Collected below are the density of states near the Fermi level, mean nearest-neighbour distance and density of 12 crystals of three elements, obtained from LDA calculations carried out with Quantum ESPRESSO. The mean atomic mass is not a calculated result. It follows directly from the chemical formula.

```
crystal  structure  DOS within 0.2 eV of the Fermi level (states/eV per atom)  mean nearest-neighbour distance (Å)  density (g/cm³)  mean atomic mass (u)
Al3Sb2N       P3m1                                                        0.3                                2.268            4.353                    56
VAlB          Cmcm                                                        0.6                                2.067            4.677                    30
Al2PN        P-3m1                                                        0.3                                2.185            3.601                    25
ScBN2         R-3m                                                        0.0                                1.954            4.333                    21
NaZnSb      P4/nmm                                                        0.1                                2.849            5.155                    70
TiAlN2       I-42d                                                        0.6                                1.907            3.889                    26
MgScAu2    Heusler                                                        0.5                                2.826           11.063                   116
Nb2CN         R-3m                                                        0.4                                2.186            8.306                    53
ZrTiSi2      P-6m2                                                        0.2                                2.513            4.750                    49
InPt5Si     P4/mmm                                                        0.4                                2.523           17.307                   160
TiMoN2       P-3m1                                                        0.3                                2.113            7.578                    43
MgNi3Si      Pm-3m                                                        0.5                                2.234            5.402                    46
```

A larger mean nearest-neighbour distance generally goes along with a higher mean atomic mass in this table. A comparison of Al2PN with VAlB runs the other way. With 2.185 Å against 2.067 Å, the mean nearest-neighbour distance of Al2PN is larger, while its mean atomic mass, 25 u against 30 u, is lower. Of the crystals listed, NaZnSb has the largest mean nearest-neighbour distance, at 2.849 Å, and TiAlN2 the smallest, at 1.907 Å.